The table lists the longitudinal speed of sound, Poisson's ratio, elastic constant C44 and elastic constant C13 of 9 crystals of three elements. All values were calculated with SevenNet-l3i5 in SevenNet 0.13.0.

```
crystal,structure,longitudinal speed of sound (km/s),Poisson's ratio,C44 (GPa),C13 (GPa)
In2SnTe,I-42d,2.75,0.4110,5.6,27
InCu3O2,R-3m,3.35,0.4037,10.1,41
Mg2SeS,P3m1,5.26,0.3410,15.8,34
CaZn5O6,P-4m2,5.54,0.4093,18.0,107
AlAgAu,R3m,3.45,0.4175,21.5,100
SiGe2Sn,P-4m2,4.53,0.3336,26.6,51
MgSiP2,I-42d,6.94,0.3178,41.6,58
Co2RuSi6,P-3m1,6.07,0.4348,51.2,152
AlCuRh2,P4/mmm,5.53,0.3161,113.4,154
```

The elastic constant C13 is highest for AlCuRh2, with 154 GPa. It is lowest for In2SnTe, with 27 GPa. A higher elastic constant C44 usually goes with a higher elastic constant C13 here. This is a tendency, not a strict rule. SiGe2Sn and CaZn5O6 do not fit the tendency. The elastic constant C44 is 26.6 GPa for SiGe2Sn and 18.0 GPa for CaZn5O6. The elastic constant C13 is 51 GPa for SiGe2Sn and 107 GPa for CaZn5O6, so the elastic constant C13 of SiGe2Sn is lower.